Calculated lattice parameter a, formation energy and elastic constant C44 for crystals of space group Im-3m that contain nickel

MACE 0.3.16 was used to calculate lattice parameter a, formation energy and elastic constant C44 at the MACE-MPA-0 level for 8 crystals of space group Im-3m that contain nickel, and the table reports the values obtained.

| crystal | a (Å) | formation energy (eV/atom) | C44 (GPa) |
|---|---|---|---|
| NiRu7 | 6.07 | 0.548 | 141 |
| Hf4Ni7Ge6 | 7.90 | −0.606 | 78 |
| Fe4Co3Ni | 5.72 | −0.026 | 141 |
| Al7Ni3 | 8.37 | −0.445 | 52 |
| Mn3FeNi12 | 7.14 | −0.122 | 129 |
| Ti3AlNi4 | 5.97 | −0.412 | 61 |
| NiRh7 | 6.14 | 0.308 | 111 |
| NiCu7 | 5.76 | 0.040 | 103 |

Formation energy ranges from −0.606 eV/atom for Hf4Ni7Ge6 to 0.548 eV/atom for NiRu7. In general, where the formation energy is higher, the elastic constant C44 is higher too.

The tendency does not hold for NiRh7 compared with Fe4Co3Ni. Although the formation energy of NiRh7 is higher (0.308 eV/atom against −0.026 eV/atom), its elastic constant C44, 111 GPa, is lower than the 141 GPa of Fe4Co3Ni. Another exception occurs for NiCu7 relative to Mn3FeNi12. Formation energy: 0.040 eV/atom for NiCu7, −0.122 eV/atom for Mn3FeNi12, so the formation energy of NiCu7 is higher. Elastic constant C44: 103 GPa for NiCu7, 129 GPa for Mn3FeNi12, so the elastic constant C44 of NiCu7 is lower.